### Sheets that contain bismuth: energy above the bulk and band gap

Values of energy above the bulk and band gap for 13 sheets that contain bismuth follow. They were calculated with PBE+D3(BJ) in VASP.

```
crystal                form  energy above the bulk (J/m²)  band gap (eV)
Bi2I5Br            4 layers                          0.20           2.13
GeBi2I2        single layer                          0.26           0.00
GaBiCS         single layer                          0.30           1.66
YBi2SbS6       single layer                          0.33           1.13
AlBiS3         single layer                          0.34           1.46
Bi4SeS5            3 layers                          0.37           0.44
Bi2Sb2Te2Se3S      2 layers                          0.41           0.64
AuBiAsBr           3 layers                          0.46           0.00
VBiSe2S2           2 layers                          0.50           0.00
YBiTe3             2 layers                          0.57           0.21
AuBiAsCl           4 layers                          0.60           0.00
InBiPCl            3 layers                          0.71           0.00
PdBi2              2 layers                          1.13           0.00
```

In most cases a crystal with a higher energy above the bulk has a smaller band gap. Bi2Sb2Te2Se3S is an exception: its energy above the bulk is higher than that of GeBi2I2 (0.41 J/m² against 0.26 J/m²), yet its band gap is larger (0.64 eV against 0.00 eV).